### Calculated band gaps of crystals of three elements

We calculate the band gaps of 12 crystals of three elements with PBEsol+D3(BJ), using GPAW 26.7.0, and collect the results in the table below. We relax the crystal structures with r2SCAN before these calculations. The formula gives the mean atomic mass, so no calculation enters it.

```
crystal   structure  mean atomic mass (u)  band gap (eV)
MgHgS2          R3m                    72            0.7
AgSbTe2        R-3m                   121            0.0
Ge2PN3         P2_1                    36            0.8
Cu5Ag3O4         C2                    59            0.3
SrZn2N2       P-3m1                    49            0.5
LiInSe2      Pna2_1                    70            1.6
CuAuSn         R-3m                   126            0.0
In2GeTe       I-42d                   107            0.0
Al6As5P        P3m1                    47            1.5
BiSbTe3        Immm                   143            0.0
AlBN2          P3m1                    16            4.1
KBrF4        I4/mcm                    32            3.2
```

The 3 crystals that contain tellurium have a mean band gap of 0.0 eV, the others one of 1.4 eV. In most cases, a higher mean atomic mass goes together with a smaller band gap. One departure is seen for MgHgS2, whose mean atomic mass of 72 u is higher than the 59 u of Cu5Ag3O4, while its band gap of 0.7 eV is larger than the 0.3 eV of Cu5Ag3O4.